How crystals that contain tellurium compare in elastic constant C12 and density of states at the Fermi level

What follows are the calculated elastic constant C12 and density of states at the Fermi level of 7 crystals that contain tellurium. The method was PBE+D3(BJ), and the program was the unnamed code.

```
crystal,C12 (GPa),DOS at the Fermi level (states/eV per atom)
NbWTe2S2 (P3m1),34,0.808
PtTe2 (CdI2 type),55,0.453
NbTe2 (CdI2 type),26,0.663
Ti2Te3Se (P3m1),35,0.405
In2Te3 (R-3m),31,0.239
HfTeSe (P3m1),16,0.236
ReTeS (R3m),19,0.915
```

For this set of crystals, the elastic constant C12 does not track the density of states at the Fermi level. PtTe2 has the highest elastic constant C12 in the table. The lowest belongs to HfTeSe.